The table below lists the Young's modulus, elastic constant C44 and elastic constant C12 of 10 crystals that contain tungsten, all calculated with MACE-MPA-0 in MACE.

| crystal | structure | Young's modulus (GPa) | C44 (GPa) | C12 (GPa) |
|---|---|---|---|---|
| TaW2N3 | P-62m | 467.9 | 148.65 | 375.9 |
| CrWN | P4/nmm | 199.0 | 45.09 | 292.9 |
| WMoB2 | I4_1md | 546.4 | 252.86 | 282.0 |
| HfW2CN2 | P-3m1 | 225.6 | 72.45 | 211.9 |
| Ru4WMo3 | P-6m2 | 228.9 | 71.42 | 210.1 |
| WTeO6 | P4mm | 276.4 | 65.68 | 197.1 |
| TiW2 | CdI2 type | 256.1 | 111.72 | 183.8 |
| WMoSi4 | I4_1/amd | 460.6 | 169.42 | 120.1 |
| Al10WMo | P312 | 201.6 | 76.74 | 90.7 |
| TiAl10W | P312 | 172.2 | 70.00 | 88.6 |

A higher elastic constant C44 mostly comes with a higher Young's modulus in this table, though not in every case. Exceptions exist. Take Al10WMo: its elastic constant C44, 76.74 GPa, is higher than that of WTeO6, 65.68 GPa. Yet its Young's modulus, 201.6 GPa, is lower than that of WTeO6, 276.4 GPa. The table spans Young's modulus values from 172.2 GPa for TiAl10W up to 546.4 GPa for WMoB2.